Here are 13 crystals that contain lead with their mean nearest-neighbour distance and Fermi velocity. None of these numbers were measured. They come from r2SCAN+rVV10 calculations run in VASP. No calculation went into the mean atomic mass. The formula determines it.

```
crystal,mean atomic mass (u),mean nearest-neighbour distance (Å),mean Fermi velocity (×10⁵ m/s)
SiSnPbC (R3m),91.5,2.2340,8.6
TaSnPbC (R3m),129.7,2.3452,6.7
SiPb2C (P-6m2),113.6,2.4076,3.6
RhPb (NiAs type),155.1,2.7455,7.8
IrPb (NiAs type),199.7,2.7730,6.9
PtPb2 (P-3m1),203.2,2.7854,10.0
PtPb (NiAs type),201.1,2.7978,8.4
GeSnPb2 (P-4m2),151.4,2.8021,6.7
PdPb2 (I4/mmm),173.6,2.9472,7.9
LiPb (CsCl type),107.1,3.0473,15.3
SnPb (P4/mmm),163.0,3.0878,12.5
HfPb (CsCl type),192.8,3.0982,3.4
YPb3 (Cu3Au type),177.6,3.4217,6.9
```

At the top for Fermi velocity stands LiPb, with 15.3 ×10⁵ m/s. At the bottom stands HfPb, with 3.4 ×10⁵ m/s. There is no obvious pattern between the Fermi velocity and the mean nearest-neighbour distance in these data.